**Computed band gaps of selected crystals of space group R-3m**

We calculated the band gaps of 8 crystals of space group R-3m with rSCAN in GPAW, and the table summarizes the results. The crystal structures had been relaxed with PBE before these calculations. The mean atomic mass in the table is not a result of the calculations. It follows directly from the formula.

```
crystal     mean atomic mass (u)  band gap (eV)
SiC                           20           0.67
Li2MgMn3O8                    24           2.03
Si3Ge3N8                      30           2.11
GeC                           42           0.71
SnC                           65           0.00
CoRh                          81           0.00
CaGa2Sb2                      85           0.00
In2SbP                        96           0.00
```

Crystals with a larger band gap mostly have a lower mean atomic mass, though this is a tendency and not a strict rule. The trend does not hold for Si3Ge3N8 and SiC. The band gap is 2.11 eV for Si3Ge3N8 and 0.67 eV for SiC, while the mean atomic mass is 30 u and 20 u respectively, so the mean atomic mass of Si3Ge3N8 is higher.